# Minimum direct gap and ionisation energy, calculated for films that contain oxygen

Calculated with LDA in CP2K 2026.2, the minimum direct gap and ionisation energy of 11 films that contain oxygen are listed here. Before these calculations, all structures had been relaxed with PBEsol.

| crystal | crystal structure | film | minimum direct gap (eV) | ionisation energy (eV) |
|---|---|---|---|---|
| ZrO2(100) | – | 8 Å, O at the surface | 3.450 | 7.73 |
| CaMgO4(001) | P2_1/c | 5.2 Å | 3.197 | 4.90 |
| MgO(10-10) | P6_3/mmc | 18.1 Å | 3.085 | 5.55 |
| ZrSO(001) | P2_13 | 5.7 Å | 2.374 | 5.76 |
| MgGeO3(100) | C2/m | 21.3 Å | 1.878 | 6.66 |
| GaInO3(0001) | R-3 | 9.4 Å | 1.813 | 6.86 |
| V2O5(010) | Pmmn | 17.3 Å | 1.373 | 6.87 |
| AlInO3(10-10) | P6_3/mmc | 11.3 Å | 1.324 | 5.92 |
| Zn3CdO4(11-20) | P3m1 | 6.6 Å | 1.101 | 6.33 |
| InCu3O2(0001) | R-3m | 6.5 Å | 0.960 | 5.15 |
| MgPbO3(11-20) | R3c | 5.4 Å | 0.685 | 7.03 |

Knowing the ionisation energy of a crystal here says little about its minimum direct gap.